### Formation energy and lattice parameter a of crystals of space group Pa-3

This table gathers calculated values of the formation energy and lattice parameter a for 7 crystals of space group Pa-3. All of them come from PBE calculations run in SIESTA 5.4.2.

| crystal | formation energy (eV/atom) | a (Å) |
|---|---|---|
| AlSb | -0.069 | 7.64 |
| HgSe2 | -0.168 | 6.82 |
| CdSe2 | -0.366 | 6.76 |
| ZnSe2 | -0.362 | 6.41 |
| AgAs2 | 0.231 | 6.41 |
| CdP2 | 0.171 | 6.40 |
| RuO2 | -1.011 | 4.89 |

The values for lattice parameter a and formation energy appear unrelated in this table. The highest formation energy in this set belongs to AgAs2 (0.231 eV/atom), and the lowest formation energy belongs to RuO2 (-1.011 eV/atom). With one element stepping down its group through ZnSe2 -0.362 eV/atom, CdSe2 -0.366 eV/atom, HgSe2 -0.168 eV/atom, the formation energy follows no single direction.